This table holds calculated maximum atomic spin moment and mean nearest-neighbour distance for 15 crystals of space group R3. The calculations used PBE as implemented in GPAW.

\begin{tabular}{lrr}
\hline
crystal & max. spin moment of an atom (μB) & mean nearest-neighbour distance (Å) \\
\hline
MnSnSe3 & 3.89 & 2.5871 \\
Mn2CdSnO6 & 3.93 & 2.0354 \\
MnSnS3 & 3.93 & 2.4244 \\
CrFe3O6 & 3.66 & 1.9405 \\
Co3PO4F3 & 2.58 & 1.7718 \\
ScMn2BiO6 & 3.97 & 2.0479 \\
Zr2FeCuO6 & 3.88 & 2.0433 \\
AlFeBi2O6 & 3.93 & 2.0091 \\
Mn2FeSnO6 & 4.29 & 2.0043 \\
MnSnTe3 & 3.59 & 2.7713 \\
CoNi2SO6 & 2.47 & 1.8161 \\
TaMnMoP3 & 1.01 & 2.4190 \\
HfTiNi2O6 & 1.58 & 1.9839 \\
MnBiO3 & 4.10 & 2.0360 \\
Fe8Si6GeSn & 1.79 & 2.3371 \\
\hline
\end{tabular}

Across these crystals, the maximum atomic spin moment does not follow the mean nearest-neighbour distance in any clear way. The mean maximum atomic spin moment is 4.00 μB among the 3 crystals that contain bismuth and 3.05 μB among the others.